The maximum atomic spin moment and density of states near the Fermi level of 6 films that contain nickel in this table come from BEEF-vdW calculations in VASP 6.6.1. The structures used here are PBEsol relaxations.

| crystal | crystal structure | film | max. spin moment of an atom (μB) | DOS within 0.2 eV of the Fermi level (states/eV per atom) |
|---|---|---|---|---|
| VNi3Rh5(100) | – | 8 Å, Ni at the surface | 0.48 | 1.466 |
| InNi3(10-10) | P6_3/mmc | 4.6 Å | 0.42 | 1.226 |
| CoNi(11-20) | WC type | 6.1 Å | 1.91 | 1.345 |
| Ba3Ni3Br4F14(11-20) | – | 11 Å, Br at the surface | 1.73 | 0.349 |
| Ni3Cu4(100) | C2/m | 4.1 Å | 0.36 | 1.141 |
| Fe3Ni2Pt(100) | Pmma | 5.5 Å | 3.06 | 0.996 |

Fe3Ni2Pt(100) has the largest maximum atomic spin moment in the table, 3.06 μB, and Ni3Cu4(100) the smallest, 0.36 μB. Sorting by the density of states near the Fermi level leaves the maximum atomic spin moment without a clear pattern.